### Crystals of space group P-31c: density, lattice parameter a and formation energy

This table holds calculated values of density, lattice parameter a and formation energy for 11 crystals of space group P-31c. The calculations used PBEsol and were run in VASP. Mean atomic masses are taken from the formulas and do not depend on the calculations.

| crystal | density (g/cm³) | a (Å) | mean atomic mass (u) | formation energy (eV/atom) |
|---|---|---|---|---|
| Ru3O | 10.94 | 4.6320 | 79.8 | 0.02 |
| LiGaPtCl6 | 4.54 | 6.0986 | 53.8 | −0.87 |
| Cr2Te3 | 6.83 | 6.7618 | 97.4 | −0.14 |
| Li2MnF6 | 3.28 | 4.9214 | 20.3 | −2.67 |
| LaCrTeO6 | 5.77 | 5.1626 | 46.1 | −2.17 |
| LiGaNiCl6 | 3.46 | 5.9787 | 38.7 | −1.04 |
| LiGaPdCl6 | 3.74 | 6.0891 | 44.0 | −0.96 |
| CaLiAlF6 | 2.99 | 5.0035 | 20.9 | −3.61 |
| V2Te3 | 7.01 | 6.6743 | 96.9 | −0.29 |
| Sn6O | 7.47 | 5.8966 | 104.0 | −0.22 |
| Ge6O | 6.47 | 5.3361 | 64.5 | 0.05 |

Crystals with a higher density mostly have a higher formation energy as well. An exception appears between Sn6O (density 7.47 g/cm³, formation energy −0.22 eV/atom) and Ge6O (density 6.47 g/cm³, formation energy 0.05 eV/atom). The density is higher for Sn6O, but its formation energy is lower.

The series LiGaNiCl6 −1.04 eV/atom, LiGaPdCl6 −0.96 eV/atom, LiGaPtCl6 −0.87 eV/atom replaces one element by the next heavier one in its group. The formation energy grows each time. Crystals that contain lithium (5 in the table) reach a mean formation energy of −1.83 eV/atom, compared with −0.46 eV/atom for the rest. The formation energy is highest for Ge6O at 0.05 eV/atom and lowest for CaLiAlF6 at −3.61 eV/atom.